This table gathers 9 point defects in crystals that contain indium and gives the maximum gap near the Fermi level, maximum shift of a host atom, defect formation energy and maximum atomic spin moment of each, as r2SCAN+D3(BJ)-ATM predicts them in the unnamed code.

| crystal | crystal structure | defect | max. gap near the Fermi level (eV) | max. shift of a host atom (Å) | defect formation energy (eV) | max. spin moment of an atom (μB) |
|---|---|---|---|---|---|---|
| ScGaIn2O6 | R3 | Sc vacancy, cell of 39 atoms | 1.995 | 0.35 | 14.35 | 0.59 |
| ScInCdO4 | R3m | Cd vacancy, cell of 48 atoms | 1.524 | 0.11 | 6.10 | 0.50 |
| InHO2 | Pmn2_1 | F interstitial, cell of 33 atoms | 1.706 | 0.49 | 1.05 | 0.31 |
| Ga3InCu4O8 | P2/m | Cu vacancy (site 1 of 2), cell of 31 atoms | 1.189 | 0.09 | 1.26 | 0.15 |
| InAgGeSe4 | I-4 | In vacancy, cell of 34 atoms | 0.667 | 1.08 | 3.80 | 0.26 |
| Sc2AlInO6 | R3 | Al vacancy, cell of 39 atoms | 3.852 | 0.35 | 13.34 | 0.54 |
| Al3Ga2InN6 | Pm | Al vacancy (site 2 of 3), cell of 23 atoms | 0.658 | 0.29 | 8.99 | 0.59 |
| AlInO3 | R3c | Al vacancy, cell of 39 atoms | 2.624 | 0.38 | 13.26 | 0.50 |
| ScAlIn2O6 | P-6m2 | Sc vacancy, cell of 39 atoms | 1.672 | 0.63 | 13.98 | 0.68 |

The maximum atomic spin moment ranges from 0.15 μB for the Cu vacancy in Ga3InCu4O8 up to 0.68 μB for the Sc vacancy in ScAlIn2O6. Crystals with a higher defect formation energy mostly have a larger maximum atomic spin moment as well. With a defect formation energy of 13.34 eV, the Al vacancy in Sc2AlInO6 outranks the Al vacancy in Al3Ga2InN6 at 8.99 eV. Its maximum atomic spin moment, however, comes out smaller: 0.54 μB for the Al vacancy in Sc2AlInO6 against 0.59 μB for the Al vacancy in Al3Ga2InN6. The 4 crystals that contain scandium have a mean maximum atomic spin moment of 0.58 μB, while the others average 0.36 μB. These are neutral defects, with energies given for atoms exchanged with the pure elements.